# Calculated elastic constant C11, Young's modulus, elastic constant C12 and elastic constant C44 of elemental crystals

The following table gives 6 elemental crystals together with their elastic constant C11, Young's modulus, elastic constant C12 and elastic constant C44, as obtained from vdW-DF calculations run in SIESTA 5.4.2.

| crystal | C11 (GPa) | Young's modulus (GPa) | C12 (GPa) | C44 (GPa) |
|---|---|---|---|---|
| Na (bcc) | 11.8 | 11 | 7.75 | 6.5 |
| Pd (fcc) | 147.6 | 79 | 120.56 | 46.4 |
| Cu (fcc) | 139.0 | 90 | 119.97 | 68.9 |
| Ti (fcc) | 126.2 | 92 | 95.01 | 57.1 |
| Pt (fcc) | 233.0 | 102 | 192.02 | 52.4 |
| Co (fcc) | 237.6 | 209 | 150.91 | 120.5 |

A higher Young's modulus and a higher elastic constant C44 tend to go together in these crystals, even if not every crystal fits the pattern. Look at Pt and Cu to see that the rule is not strict: Pt has a higher Young's modulus (102 GPa against 90 GPa), but a lower elastic constant C44 (52.4 GPa against 68.9 GPa). At one end of the range is Co, whose elastic constant C44 is highest in the table at 120.5 GPa, and at the other end is Na, whose elastic constant C44 is lowest, at 6.5 GPa.